Here we report calculated degree of spin polarisation near the Fermi level and density of states near the Fermi level for 6 crystals of space group R-3m that contain platinum. All values come from WC calculations run in FLEUR MaX-R8.1. We used structures that had previously been relaxed with PBE.

```
crystal   degree of spin polarisation (%)  DOS within 0.2 eV of the Fermi level (states/eV per atom)
Ni4PdPt                             32.63                                                      1.756
Ni2PdPt                             72.51                                                      1.567
Co4PdPt                             58.61                                                      1.144
Fe4Ni2Pt                            71.46                                                      1.102
CoPt                                65.82                                                      1.101
FeNi2Pt                             64.33                                                      1.065
```

The density of states near the Fermi level and the degree of spin polarisation near the Fermi level do not appear to be related in any systematic way here. The degree of spin polarisation near the Fermi level is highest for Ni2PdPt (72.51 %) and lowest for Ni4PdPt (32.63 %). Averaged over the 3 crystals that contain palladium, the degree of spin polarisation near the Fermi level is 54.58 %. For the remaining crystals it is 67.20 %.